# Volume per atom and effective hole mass for a set of crystals that contain aluminium

Given: the volume per atom and effective hole mass of 13 crystals that contain aluminium, as calculated with r2SCAN+D3(BJ) in the unnamed code. Calculations of this kind do not show whether all of these crystals can be made, and some exist only on paper.

```
crystal        structure  volume per atom (Å³)  hole mass (mₑ)
Al3Tl3TeSe5           Cm                  28.8            0.30
AlGa2Tl3TeSe5         Cm                  28.6            0.20
AlGa2In3P6            Cm                  22.6            0.29
AlGa2In3P6            C2                  22.6            0.24
Al7As6P               R3                  22.2            0.29
AlGa7P8            P-4m2                  20.0            0.25
Al2CuAgS4          I-42m                  19.4            0.70
AlIn3N4               Pm                  14.0            0.29
AlGaInN3              Cc                  12.1            0.51
Ga3AlN4               Pm                  11.0            0.64
LaAl2BiO6       P4_2/mcm                  10.7            1.02
SrZrAl2O6         P4/mmm                   9.9            0.81
Al2Ga3InN6          C2/m                   9.5            0.55
```

- Where the volume per atom is larger, the effective hole mass tends to be smaller.
- Al3Tl3TeSe5 breaks this tendency: its volume per atom is larger than that of AlGa7P8 (28.8 Å³ against 20.0 Å³), yet its effective hole mass is larger (0.30 mₑ against 0.25 mₑ).
- At 1.02 mₑ, the effective hole mass of LaAl2BiO6 is the largest. At 0.20 mₑ, that of AlGa2Tl3TeSe5 is the smallest.
- The 4 crystals that contain phosphorus have a mean effective hole mass of 0.27 mₑ, the others one of 0.56 mₑ.